## Values of minimum optical phonon frequency, c-axis product of resistivity and mean free path, bulk modulus and mean nearest-neighbour distance for crystals of space group P-3m1 that contain tin

Below are 7 crystals of space group P-3m1 that contain tin with their minimum optical phonon frequency, c-axis product of resistivity and mean free path, bulk modulus and mean nearest-neighbour distance. All values were calculated with PBEsol using the unnamed plane-wave code.

| crystal | min. optical phonon at Γ (cm⁻¹) | c-axis product of resistivity and mean free path (×10⁻¹⁶ Ω m²) | bulk modulus (GPa) | mean nearest-neighbour distance (Å) |
|---|---|---|---|---|
| InAuPd2Sn2 | 47.32 | 10.765 | 83.04 | 2.7907 |
| AuRhSn2 | 84.22 | 18.508 | 122.83 | 2.6984 |
| AgAuSn2 | 68.86 | 14.289 | 79.82 | 2.8019 |
| In2Au2Sn | 40.09 | 11.311 | 70.10 | 2.8146 |
| NiPdSn2 | 135.30 | 17.799 | 125.52 | 2.6119 |
| Y3Mg2Sn | 75.79 | 19.128 | 53.77 | 3.1562 |
| CoAuSn2 | 98.60 | 23.507 | 120.08 | 2.6037 |

The c-axis product of resistivity and mean free path ranges from 10.765 ×10⁻¹⁶ Ω m² for InAuPd2Sn2 up to 23.507 ×10⁻¹⁶ Ω m² for CoAuSn2. There is a general tendency here: the c-axis product of resistivity and mean free path is mostly larger where the minimum optical phonon frequency is higher. Compare NiPdSn2 with Y3Mg2Sn. Although the minimum optical phonon frequency of NiPdSn2 is higher (135.30 cm⁻¹ against 75.79 cm⁻¹), its c-axis product of resistivity and mean free path is smaller, at 17.799 ×10⁻¹⁶ Ω m² against 19.128 ×10⁻¹⁶ Ω m².